### Computed minimum direct gaps of crystals that contain bismuth

Listed below are 10 crystals that contain bismuth together with their minimum direct gaps. The values come from HSE06 calculations performed in VASP. Structural relaxation was carried out beforehand with PBEsol, and the resulting structures were used without further change. Of the quantities listed, the mean atomic mass is the one determined by the formula and not by the calculations.

```
crystal	structure	mean atomic mass (u)	minimum direct gap (eV)
CuBiPCl	Pmn2_1	84.7	1.33
Li3Bi	P6_3/mmc	57.4	1.45
Al2BiAs	R3m	84.5	0.34
MgTiBi2S6	R3	68.2	1.63
YBiH2O4	Pm	45.5	4.35
NbBiO4	Cmmm	61.0	2.25
CaMg2Bi2	P-3m1	101.3	1.09
Mg3BiH3	Pm-3m	40.7	2.20
AgBiPCl	Pmn2_1	95.8	0.87
Sc2InBiO6	Cm	51.0	3.89
```

The mean atomic masses and minimum direct gaps broadly run against each other: where the mean atomic mass is higher, the minimum direct gap is mostly smaller. CaMg2Bi2 and Al2BiAs run counter to this tendency. CaMg2Bi2 has the higher mean atomic mass of the two, 101.3 u against 84.5 u, but a larger minimum direct gap, 1.09 eV against 0.34 eV. The minimum direct gaps range from 0.34 eV for Al2BiAs to 4.35 eV for YBiH2O4. The 3 crystals that contain oxygen have a mean minimum direct gap of 3.50 eV, compared with 1.27 eV for the others.